## Calculated mean nearest-neighbour distance and surface energy of films with (110) faces

The data set covers 15 films with (110) faces. For each of them the mean nearest-neighbour distance and surface energy were calculated in UPET 0.3.1 with PET-OMAD-S, and the results are listed in the table.

| crystal | crystal structure | film | mean nearest-neighbour distance (Å) | surface energy (J/m²) |
|---|---|---|---|---|
| NaBi(110) | P4/mmm | 4.9 Å | 3.219 | 0.27 |
| Na2Se(110) | antifluorite | 9.7 Å | 2.868 | 0.37 |
| LiSc2Pt(110) | Heusler | 9.2 Å | 2.724 | 1.27 |
| WMo3(110) | P4/mmm | 6.7 Å | 2.656 | 3.20 |
| PtRh(110) | P4/mmm | 5.8 Å | 2.650 | 2.34 |
| WGe2(110) | I4/mmm | 11.7 Å | 2.609 | 1.66 |
| AlCuTe2(110) | I-42d | 8.6 Å | 2.542 | 0.37 |
| TiSi(110) | rock salt | 10.7 Å | 2.488 | 2.08 |
| TaP(110) | I4_1md | 8.3 Å | 2.468 | 2.55 |
| TiTaSi4(110) | F222 | 8.3 Å | 2.462 | 2.62 |
| AgGaS2(110) | I-42d | 5.9 Å | 2.279 | 0.42 |
| Nb2SiC(110) | P4/mmm | 7.3 Å | 2.269 | 0.62 |
| CuCl(110) | zinc blende | 5.6 Å | 2.238 | −0.03 |
| ZrHfN2(110) | P4/mmm | 11.3 Å | 2.222 | 1.43 |
| GaN(110) | zinc blende | 11.3 Å | 1.913 | 1.89 |

In this table, the mean nearest-neighbour distance and the surface energy show no clear relation to each other. Of all entries, NaBi(110) has the largest mean nearest-neighbour distance, at 3.219 Å, while GaN(110) has the smallest mean nearest-neighbour distance, at 1.913 Å.